## Calculated band gaps for crystals that contain oxygen

The rows hold 12 crystals that contain oxygen. Their band gaps are calculated values, obtained with optB88-vdW in Quantum ESPRESSO 7.5. Before these calculations, each structure was relaxed with PBE. The mean atomic mass was not computed. It is read off the chemical formula.

| crystal | structure | band gap (eV) | mean atomic mass (u) |
|---|---|---|---|
| HfO2 | P2_1/c | 4.083 | 70 |
| HfO2 | fluorite | 3.808 | 70 |
| ZrO2 | P2_1/c | 3.648 | 41 |
| AlGaO3 | R3c | 3.634 | 29 |
| La2O3 | Ia-3 | 3.458 | 65 |
| HfTiO4 | Pc | 2.897 | 48 |
| Hf2GeSnO8 | Cmm2 | 2.237 | 56 |
| SrTi2PbO6 | P4mm | 1.770 | 49 |
| WO3 | P2_1/c | 1.237 | 58 |
| In2O3 | R-3c | 0.996 | 56 |
| In2O3 | Ia-3 | 0.891 | 56 |
| ZnCdO2 | P-4m2 | 0.000 | 52 |

HfO2 (P2_1/c) has the largest band gap in the table, 4.083 eV. ZnCdO2 has the smallest band gap, 0.000 eV. The band gap does not follow the mean atomic mass in any clear way. The mean band gap is 3.256 eV for the 4 crystals that contain hafnium, and 1.954 eV for the rest.